**Calculated values: change in volume per atom and distance to the site's neighbours of point defects in crystals that contain fluorine**

Listed below are the change in volume per atom and distance to the site's neighbours of 11 point defects in crystals that contain fluorine. All values were calculated with PET-OMAD-S in UPET.

```
crystal   crystal structure                      defect  change in volume (%)  mean distance to neighbours (Å)
H4NF                 P6_3mc                     12.5% O                 0.838                             1.16
Sr2SbF               P4/mmm                     12.5% O                −0.063                             2.40
Ba6NO3F2               C2/m  La-doped, cell of 36 atoms                −1.007                             2.74
Rb2SnF6               P-3m1  Ba-doped, cell of 27 atoms                −2.398                             2.90
NbSF2                P4/mmm  Ta-doped, cell of 32 atoms                −0.044                             2.00
CdF2               fluorite  In-doped, cell of 24 atoms                −0.044                             2.23
AlPbS2F              P4/mmm                     16.7% O                 0.378                             1.76
BaZnAsF              P4/nmm                    12.5% Te                 2.174                             2.82
RbAgF3               I4/mcm                     4.17% O                −0.840                             2.01
KHF2                 I4/mcm  Rb-doped, cell of 32 atoms                 1.893                             2.83
Ag2F              CdI2 type  Bi-doped, cell of 27 atoms                 3.028                             2.54
```

For these crystals, change in volume per atom and distance to the site's neighbours are not clearly related. The change in volume per atom ranges from −2.398 % for Ba-doped Rb2SnF6 to 3.028 % for Bi-doped Ag2F.